**Distance to the site's neighbours and change in volume per atom across point defects in crystals that contain scandium**

We calculated the distance to the site's neighbours and change in volume per atom of 17 point defects in crystals that contain scandium. The method was PET-MAD-S 1.6, and the runs were done in UPET.

| crystal | crystal structure | defect | mean distance to neighbours (Å) | change in volume (%) |
|---|---|---|---|---|
| ScAlIn2O6 | R3 | Sn-doped, cell of 40 atoms | 2.0659 | 2.44 |
| Sc3GaIn2N6 | P3m1 | Ge-doped, cell of 36 atoms | 2.0890 | -1.33 |
| ScVC2 | R-3m | 14.3% Ti | 2.1912 | -1.20 |
| ScAlGaN3 | I4mm | Zn-doped, cell of 30 atoms | 2.2039 | 0.24 |
| Y2Sc2InN5 | R3m | 12.5% Ti | 2.2118 | -1.72 |
| Sc4InN5 | I4/m | Sn-doped, cell of 40 atoms | 2.2406 | -0.23 |
| YSc3Al2N6 | Pmm2 | 16.7% O | 2.2498 | 0.22 |
| Sc3AlIn2N6 | Cm | 8.33% O | 2.3031 | 0.38 |
| ScTaC2 | Pmmn | 12.5% B | 2.3218 | 1.31 |
| YSc2Al2N5 | R3m | 20% C | 2.3689 | 2.59 |
| Sc2InN3 | P-3m1 | Cd-doped, cell of 48 atoms | 2.3712 | 0.16 |
| YSc2In2N5 | R3m | 20% Si | 2.8279 | 12.88 |
| ScInPdPt | F-43m | Cd-doped, cell of 32 atoms | 2.8536 | -0.10 |
| MgSc | CsCl type | Pb-doped, cell of 32 atoms | 3.1138 | -0.75 |
| ScHf5 | P-62m | Nb-doped, cell of 36 atoms | 3.1429 | -0.68 |
| Sc3AlC | Pm-3m | 25% Ga | 3.1694 | -0.75 |
| Sc3InN | Pm-3m | 25% Pb | 3.1715 | 0.28 |

Put the distance to the site's neighbours next to the change in volume per atom. No clear pattern shows up in this set. Now split the table. 4 crystals contain yttrium. Their mean change in volume per atom is 3.49 %. The others average -0.02 %. YSc2In2N5 with 20% Si has the largest change in volume per atom here, 12.88 %. Y2Sc2InN5 with 12.5% Ti has the smallest, -1.72 %. YSc2In2N5 with 20% Si and Cd-doped ScInPdPt almost match in distance to the site's neighbours: 2.8279 Å against 2.8536 Å. In change in volume per atom they differ clearly: 12.88 % against -0.10 %.